For 13 crystals of three elements, the degree of spin polarisation near the Fermi level and net spin moment per atom were calculated with WC using SIESTA, and the results are collected in the following table. Before these calculations, all structures were relaxed with PBEsol. Unlike the other columns, the mean atomic mass is not calculated but follows directly from the formula.

```json
[
  {"crystal": "Fe2CoPt", "structure": "Cmcm", "mean atomic mass (u)": 91, "degree of spin polarisation (%)": 56.88, "net moment per atom (μB)": 1.87},
  {"crystal": "Fe2PdPt", "structure": "Pmmm", "mean atomic mass (u)": 103, "degree of spin polarisation (%)": 49.56, "net moment per atom (μB)": 1.65},
  {"crystal": "MnGaNi2", "structure": "I4/mmm", "mean atomic mass (u)": 61, "degree of spin polarisation (%)": 8.33, "net moment per atom (μB)": 1.02},
  {"crystal": "MnNi3Pt2", "structure": "P4/mmm", "mean atomic mass (u)": 104, "degree of spin polarisation (%)": 23.68, "net moment per atom (μB)": 1.00},
  {"crystal": "FeNi6Pt", "structure": "P4/mmm", "mean atomic mass (u)": 75, "degree of spin polarisation (%)": 64.40, "net moment per atom (μB)": 0.87},
  {"crystal": "Al3Co3Ni2", "structure": "P4mm", "mean atomic mass (u)": 47, "degree of spin polarisation (%)": 51.80, "net moment per atom (μB)": 0.43},
  {"crystal": "HfMnCo", "structure": "Imma", "mean atomic mass (u)": 97, "degree of spin polarisation (%)": 3.80, "net moment per atom (μB)": 0.43},
  {"crystal": "ScMnCo", "structure": "Imma", "mean atomic mass (u)": 53, "degree of spin polarisation (%)": 4.67, "net moment per atom (μB)": 0.42},
  {"crystal": "FeHSe2", "structure": "Cmcm", "mean atomic mass (u)": 54, "degree of spin polarisation (%)": 52.92, "net moment per atom (μB)": 0.24},
  {"crystal": "RuPbO3", "structure": "I4/mcm", "mean atomic mass (u)": 71, "degree of spin polarisation (%)": 33.87, "net moment per atom (μB)": 0.24},
  {"crystal": "FeHS2", "structure": "Cmcm", "mean atomic mass (u)": 30, "degree of spin polarisation (%)": 36.56, "net moment per atom (μB)": 0.18},
  {"crystal": "Ni2CuRu", "structure": "R3m", "mean atomic mass (u)": 71, "degree of spin polarisation (%)": 16.46, "net moment per atom (μB)": 0.16},
  {"crystal": "MnMoB8", "structure": "P2/m", "mean atomic mass (u)": 24, "degree of spin polarisation (%)": 17.95, "net moment per atom (μB)": 0.06}
]
```

Where the mean atomic mass is higher, the net spin moment per atom is mostly larger too. Compared with Al3Co3Ni2, Ni2CuRu has the higher mean atomic mass (71 u against 47 u). Even so, its net spin moment per atom is smaller: 0.16 μB against 0.43 μB.